**Crystals of four elements compared by formation energy and volume per atom**

For 13 crystals of four elements we give the formation energy and volume per atom. All values were computed with PBE using SIESTA.

```
crystal	structure	formation energy (eV/atom)	volume per atom (Å³)
Ba2FeSnO6	Pmmm	-2.08	13.86
Cs2Sn2Br3Cl3	P-4m2	-1.56	38.46
TiAlIrRu	P4mm	-0.92	14.31
Rb2BrClO6	Cm	-0.77	18.41
Ti4Ta2CN	P-3m1	-0.73	14.24
Al8Ni5Cu2Ru	Cmmm	-0.58	12.56
Al3GaAs2N2	Fmm2	-0.53	16.57
NiPd2PtSi4	Pm	-0.52	14.56
TaCoNiIr	Pmmm	-0.42	13.24
Ni2Ir2SiGe3	Pm	-0.35	14.62
CoNiRu2Si8	P2/m	-0.33	14.21
AlGa2Sb2As	Imm2	-0.23	28.28
FeNiPdRh	Pmmm	-0.06	13.32
```

The extremes of formation energy are FeNiPdRh with −0.06 eV/atom and Ba2FeSnO6 with −2.08 eV/atom. In this table the formation energy and the volume per atom show no clear relation. For the 6 crystals that contain nickel, the mean formation energy is −0.38 eV/atom. The remaining crystals give −0.97 eV/atom.